For 11 crystals of two elements, the Fermi velocity and density of states near the Fermi level were calculated with r2SCAN in VASP and are given in the table. Before these calculations, the structures were relaxed with PBE. The mean atomic mass is not a result of the calculations but follows from the formula.

<table>
<tr><th>crystal</th><th>structure</th><th>mean atomic mass (u)</th><th>mean Fermi velocity (×10⁵ m/s)</th><th>DOS within 0.2 eV of the Fermi level (states/eV per atom)</th></tr>
<tr><td>GaP</td><td>rock salt</td><td>50.3</td><td>8.048</td><td>0.525</td></tr>
<tr><td>ZnCu2</td><td>I4/mmm</td><td>64.2</td><td>10.707</td><td>0.288</td></tr>
<tr><td>InSi</td><td>CsCl type</td><td>71.5</td><td>13.562</td><td>0.490</td></tr>
<tr><td>In2Ag</td><td>R3m</td><td>112.5</td><td>9.895</td><td>0.406</td></tr>
<tr><td>NbW</td><td>Imma</td><td>138.4</td><td>6.781</td><td>0.598</td></tr>
<tr><td>WMo</td><td>Cmmm</td><td>139.9</td><td>8.062</td><td>0.480</td></tr>
<tr><td>PdPt</td><td>R-3m</td><td>150.8</td><td>3.456</td><td>1.815</td></tr>
<tr><td>ScPt3</td><td>Cu3Au type</td><td>157.5</td><td>4.006</td><td>0.681</td></tr>
<tr><td>CuPt3</td><td>Pmmm</td><td>162.2</td><td>2.808</td><td>1.298</td></tr>
<tr><td>TaW3</td><td>P2/m</td><td>183.1</td><td>7.683</td><td>0.326</td></tr>
<tr><td>PtBi</td><td>NiAs type</td><td>202.0</td><td>9.196</td><td>0.452</td></tr>
</table>

Crystals with a higher Fermi velocity tend to have a lower density of states near the Fermi level. The tendency does not hold for InSi and TaW3. Although InSi has a higher Fermi velocity, 13.562 ×10⁵ m/s against 7.683 ×10⁵ m/s, its density of states near the Fermi level of 0.490 states/eV per atom is higher than the 0.326 states/eV per atom of TaW3. For the 4 crystals that contain platinum, the mean density of states near the Fermi level is 1.062 states/eV per atom, against 0.445 states/eV per atom for the rest. The highest density of states near the Fermi level in the table belongs to PdPt, at 1.815 states/eV per atom, and the lowest to ZnCu2, at 0.288 states/eV per atom.